A comparison of ionisation energy, mean nearest-neighbour distance and electron affinity for sheets that contain carbon

The table below lists the ionisation energy, mean nearest-neighbour distance and electron affinity of 8 sheets that contain carbon, all of which were calculated with PBE in GPAW.

```
crystal	ionisation energy (eV)	mean nearest-neighbour distance (Å)	electron affinity (eV)
SiC	5.04	1.7913	2.51
GeSiC2	4.94	1.8108	2.64
Si3GeC4	4.99	1.8013	2.60
Si3C5	4.88	1.5922	3.46
SiGe3C4	4.89	1.8323	2.70
GeC	4.85	1.8791	2.76
Si5C3	4.85	1.8650	3.59
Si7C	4.70	2.0252	4.66
```

There is a tendency in the table for a higher ionisation energy to go together with a smaller mean nearest-neighbour distance, even if not every crystal fits it. An example that breaks the trend is GeSiC2, whose ionisation energy of 4.94 eV is higher than the 4.88 eV of Si3C5, but whose mean nearest-neighbour distance of 1.8108 Å is larger than the 1.5922 Å of Si3C5. At 2.0252 Å, the mean nearest-neighbour distance of Si7C is the largest in the table, whereas Si3C5 has the smallest mean nearest-neighbour distance, with 1.5922 Å.